# Crystals of four elements: calculated band gaps

Calculated values only: band gaps of 8 crystals of four elements, obtained with SIESTA 5.4.2 at the vdW-DF-C09 level. Relaxation of the structures was done separately, with HSE06, before the runs listed here. No calculation lies behind the mean atomic mass. It is fixed by the composition in the formula.

```
crystal               mean atomic mass (u)  band gap (eV)
Cs2Pb2I3Br3 (Pmc2_1)                130.06          2.577
Ca2ScTaO6 (Fm-3m)                    40.21          3.107
InGaZnO4 (R3m)                       44.85          1.289
SrZnAsF (P4/nmm)                     61.73          0.877
AgPbAsS3 (P2_1/c)                    81.03          1.235
La2MgHfO6 (R-3)                      57.66          4.385
Ca2ScRuO6 (C2/m)                     32.22          0.000
Ca2LuRuO6 (C2/m)                     45.22          0.000
```

The mean atomic mass and the band gap do not follow each other in any clear way here.